Calculations with HSE06 in the unnamed code give the minimum direct gap, mean nearest-neighbour distance and electron affinity of 12 films with (001) faces that contain oxygen, collected in the table.

```
crystal,crystal structure,film,minimum direct gap (eV),mean nearest-neighbour distance (Å),electron affinity (eV)
BaMoO4(001),I4_1/a,12.6 Å,5.61,1.921,2.37
SiO2(001),rutile,9.4 Å,4.52,1.708,3.36
NbGaO4(001),P2/c,4.9 Å,4.33,1.846,3.81
ScVO4(001),I4_1/a,10.6 Å,4.13,1.773,4.80
ZnMoO4(001),P2/c,7.3 Å,4.04,1.798,4.73
Li2O(001),Pnma,14.6 Å,3.91,1.901,0.84
GaBiO3(001),Pcca,5.0 Å,3.62,2.028,2.30
ZnGeO3(001),Pnma,7.5 Å,3.18,1.890,4.90
Ag2SeO4(001),Fddd,12.5 Å,2.61,1.851,4.87
Bi2SO2(001),Pnnm,7.6 Å,2.56,2.252,2.96
LaBiO4(001),C2/c,8.3 Å,2.42,2.109,4.39
Sr3SiO(001),Pnma,10.6 Å,0.46,2.632,1.53
```

The minimum direct gap spans from 0.46 eV for Sr3SiO(001) to 5.61 eV for BaMoO4(001). Crystals with a larger minimum direct gap tend to have a smaller mean nearest-neighbour distance. The trend does not hold for BaMoO4(001) and ZnMoO4(001). Although the minimum direct gap of BaMoO4(001) is larger (5.61 eV versus 4.04 eV), its mean nearest-neighbour distance, 1.921 Å, is larger than that of ZnMoO4(001), 1.798 Å. Another counterexample involves Li2O(001) and Ag2SeO4(001). Although Li2O(001) has the larger minimum direct gap of the two (3.91 eV against 2.61 eV), its mean nearest-neighbour distance of 1.901 Å is larger than the value of 1.851 Å for Ag2SeO4(001). Ag2SeO4(001) and Bi2SO2(001) have nearly the same minimum direct gap (2.61 eV and 2.56 eV) but clearly different mean nearest-neighbour distances (1.851 Å and 2.252 Å).